Crystals that contain tellurium and their calculated minimum direct gap, transverse speed of sound and shear modulus

Listed here are 11 crystals that contain tellurium with their minimum direct gap, transverse speed of sound and shear modulus, calculated at the rev-vdW-DF2 level using CP2K.

| crystal | minimum direct gap (eV) | transverse speed of sound (km/s) | shear modulus (GPa) |
|---|---|---|---|
| Rb2Te (antifluorite) | 1.9 | 1.3 | 5.77 |
| CdTe (zinc blende) | 0.5 | 1.5 | 12.02 |
| Pb2TeSe (P4/mmm) | 0.2 | 1.8 | 24.90 |
| BaTe (rock salt) | 1.9 | 1.9 | 17.69 |
| BaAl2Te4 (I422) | 1.7 | 1.9 | 16.42 |
| SrAl2Te4 (I422) | 1.6 | 1.9 | 17.38 |
| GeSnTeSe (R3m) | 0.4 | 2.0 | 21.85 |
| ZnTe (zinc blende) | 0.9 | 2.0 | 20.79 |
| B2Te5 (I4/m) | 1.0 | 2.1 | 25.50 |
| SrTe (rock salt) | 2.4 | 2.1 | 21.83 |
| CaTe (rock salt) | 2.6 | 2.4 | 25.58 |

At 2.4 km/s, the transverse speed of sound of CaTe is the highest in the set. The lowest transverse speed of sound belongs to Rb2Te, with 1.3 km/s. As a tendency, the shear modulus and the transverse speed of sound rise together: the crystals whose shear modulus is higher are mostly those whose transverse speed of sound is higher.

The tendency does not hold for Pb2TeSe and ZnTe. The shear modulus is 24.90 GPa for Pb2TeSe and 20.79 GPa for ZnTe, so it is higher for Pb2TeSe, whereas the transverse speed of sound of Pb2TeSe (1.8 km/s) is lower than that of ZnTe (2.0 km/s). The series CaTe 2.4 km/s, SrTe 2.1 km/s, BaTe 1.9 km/s differs in one element only, taken from successive rows of one group. Along it, the transverse speed of sound falls each time.